# Ionisation energy, band gap and electron affinity of films with (110) faces

The table summarizes the ionisation energy, band gap and electron affinity computed for 10 films with (110) faces, using the PBE method as implemented in SIESTA. The geometries used here were obtained from an earlier relaxation with r2SCAN.

| crystal | crystal structure | film | ionisation energy (eV) | band gap (eV) | electron affinity (eV) |
|---|---|---|---|---|---|
| Al2AsP(110) | Pmn2_1 | 3.4 Å | 5.565 | 2.667 | 2.90 |
| GeO2(110) | rutile | 12.5 Å | 7.722 | 1.546 | 6.18 |
| AlAs(110) | zinc blende | 6.0 Å | 5.233 | 0.356 | 4.88 |
| Cs2PtBr6(110) | Fm-3m | 15.6 Å | 6.160 | 1.195 | 4.97 |
| ZrCoSb(110) | half-Heusler | 4.3 Å | 3.601 | 0.165 | 3.44 |
| GaSb(110) | zinc blende | 8.8 Å | 4.421 | 0.648 | 3.77 |
| Ba2YNbO6(110) | Fm-3m | 6.0 Å | 4.725 | 2.644 | 2.08 |
| MgO(110) | zinc blende | 11.4 Å | 5.213 | 2.945 | 2.27 |
| Sc4InN5(110) | I4/mmm | 9.1 Å | 3.617 | 0.864 | 2.75 |
| YN(110) | rock salt | 10.3 Å | 2.456 | 0.542 | 1.91 |

Crystals with a larger electron affinity tend to show a higher ionisation energy as well. One counterexample is found in ZrCoSb(110), whose electron affinity is larger than that of Ba2YNbO6(110) (3.44 eV against 2.08 eV) while its ionisation energy is lower (3.601 eV against 4.725 eV). With 6.18 eV, the electron affinity of GeO2(110) is the largest in the set. The smallest electron affinity, 1.91 eV, is calculated for YN(110).